### Results for crystals of three elements: mean nearest-neighbour distance, formation energy and density

Calculations with MACE-MPA-0 in MACE 0.3.16 gave the mean nearest-neighbour distance, formation energy and density of the 12 crystals of three elements shown below.

```json
[
  {"crystal": "Si2SnO6 (C222)", "mean nearest-neighbour distance (Å)": 1.660, "formation energy (eV/atom)": -2.45, "density (g/cm³)": 3.0},
  {"crystal": "CdSeO4 (Pmn2_1)", "mean nearest-neighbour distance (Å)": 1.774, "formation energy (eV/atom)": -1.02, "density (g/cm³)": 4.9},
  {"crystal": "TaSbO5 (Cc)", "mean nearest-neighbour distance (Å)": 1.943, "formation energy (eV/atom)": -2.23, "density (g/cm³)": 7.4},
  {"crystal": "MgZn3O4 (I-42m)", "mean nearest-neighbour distance (Å)": 1.994, "formation energy (eV/atom)": -1.87, "density (g/cm³)": 4.8},
  {"crystal": "Ta2CN (I4_1/amd)", "mean nearest-neighbour distance (Å)": 2.159, "formation energy (eV/atom)": -0.82, "density (g/cm³)": 14.4},
  {"crystal": "GaB2As3 (P3m1)", "mean nearest-neighbour distance (Å)": 2.171, "formation energy (eV/atom)": 0.06, "density (g/cm³)": 5.3},
  {"crystal": "HfSnO4 (P4/mmm)", "mean nearest-neighbour distance (Å)": 2.203, "formation energy (eV/atom)": -2.61, "density (g/cm³)": 9.1},
  {"crystal": "TaNb3N4 (R-3m)", "mean nearest-neighbour distance (Å)": 2.205, "formation energy (eV/atom)": -0.93, "density (g/cm³)": 9.7},
  {"crystal": "Co5Pd3Si8 (Cm)", "mean nearest-neighbour distance (Å)": 2.295, "formation energy (eV/atom)": -0.53, "density (g/cm³)": 6.8},
  {"crystal": "VCrSe4 (Imma)", "mean nearest-neighbour distance (Å)": 2.505, "formation energy (eV/atom)": -0.54, "density (g/cm³)": 5.4},
  {"crystal": "AlFe2Cu (Pmmm)", "mean nearest-neighbour distance (Å)": 2.512, "formation energy (eV/atom)": -0.08, "density (g/cm³)": 6.9},
  {"crystal": "Mg2PBr (R-3m)", "mean nearest-neighbour distance (Å)": 2.696, "formation energy (eV/atom)": -0.97, "density (g/cm³)": 3.0}
]
```

The data give no clear trend of density with formation energy. For the 3 entries that contain tantalum, the mean density comes to 10.5 g/cm³. For the rest it is 5.5 g/cm³.